## Results for crystals of three elements: density of states near the Fermi level and degree of spin polarisation near the Fermi level

Calculations with LDA (VWN) in FLEUR gave the density of states near the Fermi level and degree of spin polarisation near the Fermi level of 15 crystals of three elements. These values are collected in the table. The crystal structures were relaxed beforehand with PBEsol. The mean atomic mass comes from the formula alone. No calculation is needed for it.

| crystal | structure | mean atomic mass (u) | DOS within 0.2 eV of the Fermi level (states/eV per atom) | degree of spin polarisation (%) |
|---|---|---|---|---|
| Gd2Pd2Pb | P4/mbm | 146.9 | 0.6 | 1.92 |
| Eu2AuGe | Heusler | 143.4 | 2.9 | 82.67 |
| HfCo2Pt2 | I4/mmm | 137.3 | 0.9 | 50.05 |
| SmCdPd | P-62m | 123.1 | 5.1 | 92.21 |
| Al3CoPt4 | P3m1 | 115.0 | 0.7 | 25.94 |
| Gd2MgGe2 | P4/mbm | 96.8 | 0.4 | 8.44 |
| FeNi2Pt | Pmmm | 92.1 | 1.1 | 48.77 |
| Co2RhMo | P3m1 | 79.2 | 1.1 | 18.92 |
| Mn3Cu3Sn2 | P4mm | 74.1 | 0.7 | 18.79 |
| FeCo2Pd | Pmm2 | 70.0 | 1.0 | 66.32 |
| FeNi2Pd | P4/mmm | 69.9 | 0.8 | 63.33 |
| CoNi2Cu | F-43m | 60.0 | 1.1 | 68.83 |
| Ce2CuO4 | I4/mmm | 58.3 | 1.6 | 73.52 |
| FeCo2Ni | Pmm2 | 58.1 | 1.1 | 43.19 |
| SrFeO3 | cubic perovskite | 38.3 | 0.2 | 31.73 |

The degree of spin polarisation near the Fermi level is highest for SmCdPd and lowest for Gd2Pd2Pb. The values are 92.21 % and 1.92 %. In most pairs of crystals, the one with the higher density of states near the Fermi level also has the higher degree of spin polarisation near the Fermi level. Co2RhMo and FeNi2Pd break the tendency. With 1.1 states/eV per atom, the density of states near the Fermi level of Co2RhMo is higher than the 0.8 states/eV per atom of FeNi2Pd. Its degree of spin polarisation near the Fermi level, 18.92 %, is lower than the 63.33 % of FeNi2Pd.